### Crystals that contain gallium: density, formation energy, band gap and Young's modulus

Listed below are 7 crystals that contain gallium. Their density, formation energy, band gap and Young's modulus were calculated in the unnamed code with PBE.

```
crystal             density (g/cm³)  formation energy (eV/atom)  band gap (eV)  Young's modulus (GPa)
La2AlGa3Ni2 (Cmmm)              6.5                      −0.629            0.0                    111
MgGa2As2 (R-3m)                 4.7                      −0.332            0.0                     80
Ba6GaN5 (P6_3/mcm)              5.3                      −0.435            0.0                     36
GaAs (wurtzite)                 5.1                      −0.339            0.2                     98
Al5GaAs3P3 (P31m)               3.3                      −0.517            1.4                    106
GaInO3 (R32)                    6.7                      −1.621            1.4                    182
ScAlGa2N4 (P-42m)               4.6                      −0.892            2.4                    195
```

Crystals with a higher Young's modulus mostly have a lower formation energy. MgGa2As2 and Ba6GaN5 go against this. MgGa2As2 has the higher Young's modulus (80 GPa against 36 GPa) but a higher formation energy (−0.332 eV/atom against −0.435 eV/atom). Measured band gaps are usually larger than those calculated with PBE.